The table below gives the Fermi velocity, degree of spin polarisation near the Fermi level and density of states near the Fermi level of 11 crystals that contain manganese, calculated with LDA in VASP 6.6.1. The crystal structures had been relaxed beforehand with PBEsol.

```
crystal   structure  mean Fermi velocity (×10⁵ m/s)  degree of spin polarisation (%)  DOS within 0.2 eV of the Fermi level (states/eV per atom)
MnFe2Si     Heusler                           1.310                             95.8                                                       1.04
MnAlCo2     Heusler                           1.460                             90.5                                                       0.54
MnFe         P4/nmm                           1.928                             42.0                                                       1.45
MnB            Cmcm                           2.237                             29.9                                                       0.84
TaMn2Al     Heusler                           2.290                             77.5                                                       0.85
ScZrVMn        Pmmm                           2.323                             20.6                                                       1.76
Mn3Ga        I4/mmm                           2.443                             41.2                                                       1.05
MnHgSeS         R3m                           2.745                             21.1                                                       0.54
MgMnO2       P4/mmm                           3.360                             32.0                                                       0.31
MnSe      NiAs type                           3.468                             18.6                                                       0.93
MnCdCoSi       P4mm                           4.035                              2.2                                                       0.40
```

In the table, MnFe2Si has the highest degree of spin polarisation near the Fermi level and MnCdCoSi the lowest degree of spin polarisation near the Fermi level, with values of 95.8 % and 2.2 % respectively. There is a general tendency for the Fermi velocity to be lower where the degree of spin polarisation near the Fermi level is higher. For MgMnO2 and ScZrVMn the tendency is reversed. The degree of spin polarisation near the Fermi level is 32.0 % for MgMnO2 and 20.6 % for ScZrVMn, while the Fermi velocity is 3.360 ×10⁵ m/s and 2.323 ×10⁵ m/s, so that the Fermi velocity of MgMnO2 is higher despite its higher degree of spin polarisation near the Fermi level.